For 10 films with (010) faces, the work function and density of states near the Fermi level were calculated with PBE using SIESTA, and the results are collected in the table below. These calculations start from structures that had already been relaxed with PBEsol.

| crystal | crystal structure | film | work function (eV) | DOS within 0.2 eV of the Fermi level (states/eV per atom) |
|---|---|---|---|---|
| Pd5PtGe3(010) | Amm2 | 5.8 Å | 4.47 | 0.31 |
| Rh2SiGe(010) | Pmc2_1 | 12.9 Å | 4.29 | 0.34 |
| IrWO4(010) | Cmmm | 13.4 Å | 4.72 | 0.35 |
| SrAl2Ga2(010) | Imm2 | 8.9 Å | 3.40 | 0.44 |
| Sc2Pt3Si2(010) | Pbam | 8.7 Å | 3.42 | 0.48 |
| Ta2GeTe(010) | Imm2 | 7.2 Å | 4.12 | 0.53 |
| TiNbGe2(010) | Cmmm | 9.4 Å | 3.50 | 0.67 |
| Ca2GaAg(010) | Amm2 | 6.1 Å | 2.39 | 0.78 |
| VPt2(010) | Immm | 7.6 Å | 4.43 | 1.11 |
| NiPtRu2(010) | Cm | 4.0 Å | 4.44 | 1.69 |

Sorting by work function does not bring the density of states near the Fermi level into any recognisable order. Although the work function of VPt2(010) (4.43 eV) is close to that of NiPtRu2(010) (4.44 eV), their density of states near the Fermi level differs markedly: 1.11 states/eV per atom against 1.69 states/eV per atom. IrWO4(010) tops the table for work function with 4.72 eV, while Ca2GaAg(010) comes last with 2.39 eV.